## Table of Fermi velocity and formation energy for crystals that contain antimony

Below are the Fermi velocity and formation energy for 10 crystals that contain antimony. I computed every value with PBEsol in SIESTA 5.4.2.

| crystal | mean Fermi velocity (×10⁵ m/s) | formation energy (eV/atom) |
|---|---|---|
| SiSb (rock salt) | 14.28 | 0.23 |
| BiSb (CsCl type) | 13.28 | 0.14 |
| GaInSb2 (C222) | 11.01 | −0.01 |
| InAlSb2 (C222) | 10.29 | 0.00 |
| Ga2SbP (R-3m) | 9.59 | −0.04 |
| Al2SbP (R-3m) | 8.74 | −0.17 |
| PdSb (NiAs type) | 8.18 | −0.39 |
| InSbAsP (Pmm2) | 7.25 | 0.00 |
| Pt2SbAs (P-6m2) | 6.91 | −0.22 |
| BaSb2 (Cmmm) | 5.17 | −0.70 |

Crystals with a higher formation energy mostly have a higher Fermi velocity as well, though not in every case. InSbAsP and Ga2SbP do not fit the trend: formation energy 0.00 eV/atom against −0.04 eV/atom, yet Fermi velocity 7.25 ×10⁵ m/s against 9.59 ×10⁵ m/s, so the Fermi velocity of InSbAsP is lower. The Fermi velocity of SiSb, 14.28 ×10⁵ m/s, is the highest Fermi velocity here, while that of BaSb2, 5.17 ×10⁵ m/s, is the lowest Fermi velocity.